Calculated density, net spin moment per atom, mean nearest-neighbour distance and formation energy for crystals that contain strontium

The table lists the density, net spin moment per atom, mean nearest-neighbour distance and formation energy of 11 crystals that contain strontium. All values were calculated with PBE in VASP 6.6.1.

| crystal | structure | density (g/cm³) | net moment per atom (μB) | mean nearest-neighbour distance (Å) | formation energy (eV/atom) |
|---|---|---|---|---|---|
| SrRu2PbO6 | I-42m | 7.903 | 0.351 | 2.12 | -1.386 |
| SrCaCr2Bi4 | P4mm | 7.525 | 0.978 | 3.12 | -0.180 |
| SrCeNiO4 | I4mm | 6.341 | 0.129 | 2.06 | -2.393 |
| Sr2RuSnO6 | P4/mbm | 6.235 | 0.197 | 2.14 | -1.992 |
| SrCaFePbO6 | F-43m | 6.068 | 0.352 | 2.12 | -1.714 |
| BaSrMn2O6 | Fm-3m | 6.054 | 0.600 | 2.11 | -2.201 |
| Ba2SrCdFe2O6 | C2/m | 5.983 | 0.560 | 2.16 | -1.841 |
| SrCo2AsP | Pmmn | 5.908 | 0.195 | 2.42 | -0.730 |
| SrMnO3 | I4/mcm | 5.640 | 0.000 | 2.06 | -2.278 |
| Sr3Fe2CoO6 | P4/mmm | 5.433 | 0.714 | 2.12 | -1.893 |
| Sr2SmIn | Heusler | 4.791 | 1.678 | 3.67 | -0.086 |

- The highest density belongs to SrRu2PbO6, at 7.903 g/cm³. The lowest density belongs to Sr2SmIn, at 4.791 g/cm³.
- No consistent relation between the net spin moment per atom and the density appears in this set.
- The net spin moment per atom is almost equal for SrRu2PbO6 (0.351 μB) and SrCaFePbO6 (0.352 μB). The density is not: 7.903 g/cm³ against 6.068 g/cm³.

These calculations do not show whether all of these crystals can be made. Some exist only on paper.